# Crystals of space group Pmn2_1 that contain antimony: density of states near the Fermi level and formation energy

Here are the density of states near the Fermi level and formation energy of 6 crystals of space group Pmn2_1 that contain antimony, as obtained from PBE calculations with CP2K.

<table>
<tr><th>crystal</th><th>DOS within 0.2 eV of the Fermi level (states/eV per atom)</th><th>formation energy (eV/atom)</th></tr>
<tr><td>LaAlNiSb</td><td>0.706</td><td>-0.4863</td></tr>
<tr><td>GaPt2Sb</td><td>0.286</td><td>-0.4479</td></tr>
<tr><td>CoSbS</td><td>0.216</td><td>-0.2964</td></tr>
<tr><td>InNi2Sb</td><td>0.370</td><td>-0.0866</td></tr>
<tr><td>AlCo2Sb</td><td>0.823</td><td>-0.0453</td></tr>
<tr><td>AlCu2Sb</td><td>0.332</td><td>-0.0042</td></tr>
</table>

I could not find a consistent link between the formation energy and the density of states near the Fermi level in these data.